**Crystals with the wurtzite structure: volume per atom and lattice parameter c**

I calculated the volume per atom and lattice parameter c of 7 crystals with the wurtzite structure with PBE+D3(BJ) in ABINIT 10.8.3, and the results are in the table below.

| crystal | volume per atom (Å³) | c (Å) |
|---|---|---|
| BeO | 6.8 | 4.37 |
| ZnO | 12.0 | 5.25 |
| BP | 11.4 | 5.26 |
| BeS | 14.0 | 5.60 |
| BeSe | 16.7 | 5.94 |
| BeTe | 21.8 | 6.50 |
| ZnTe | 28.2 | 7.08 |

Crystals with a larger volume per atom mostly have a larger lattice parameter c as well. ZnO and BP go against this. The volume per atom of ZnO is larger (12.0 Å³ against 11.4 Å³), but its lattice parameter c is smaller than that of BP (5.25 Å against 5.26 Å).